Calculated maximum gap near the Fermi level and maximum atomic spin moment of point defects in crystals that contain bromine

We calculated the maximum gap near the Fermi level and maximum atomic spin moment of 8 point defects in crystals that contain bromine with HSE06. The calculations used VASP. The table gives the results. Before these calculations, all structures had been relaxed with PBE+D3(BJ).

| crystal | crystal structure | defect | max. gap near the Fermi level (eV) | max. spin moment of an atom (μB) |
|---|---|---|---|---|
| Sb4S4I3Br | Pm | As-doped, cell of 24 atoms | 1.13 | 0.18 |
| CdBr2 | R-3m | Cd vacancy, cell of 35 atoms | 3.55 | 0.21 |
| Ca2H2BrCl | P4mm | S-doped, cell of 24 atoms | 2.91 | 0.46 |
| Al2Se2BrCl | Pmm2 | Te-doped, −1.2% biaxial strain in the (001) plane, cell of 24 atoms | 1.23 | 0.48 |
| MgBr2 | CdI2 type | Se-doped, −0.5% biaxial strain in the (0001) plane, cell of 27 atoms | 3.42 | 0.50 |
| HfBrN | Pmmn | Hf vacancy, cell of 23 atoms | 2.27 | 0.52 |
| BeBr2 | Ibam | Se-doped, cell of 30 atoms | 3.88 | 0.53 |
| Hf2BrN2Cl | R3m | Hf vacancy (site 2 of 2), cell of 23 atoms | 1.09 | 0.55 |

Se-doped BeBr2 has the largest maximum gap near the Fermi level, 3.88 eV. The Hf vacancy in Hf2BrN2Cl has the smallest maximum gap near the Fermi level, 1.09 eV. No clear trend connects the maximum atomic spin moment with the maximum gap near the Fermi level in this set. The Hf vacancy in HfBrN and Se-doped BeBr2 nearly match in maximum atomic spin moment: 0.52 μB against 0.53 μB. In maximum gap near the Fermi level they do not: 2.27 eV against 3.88 eV.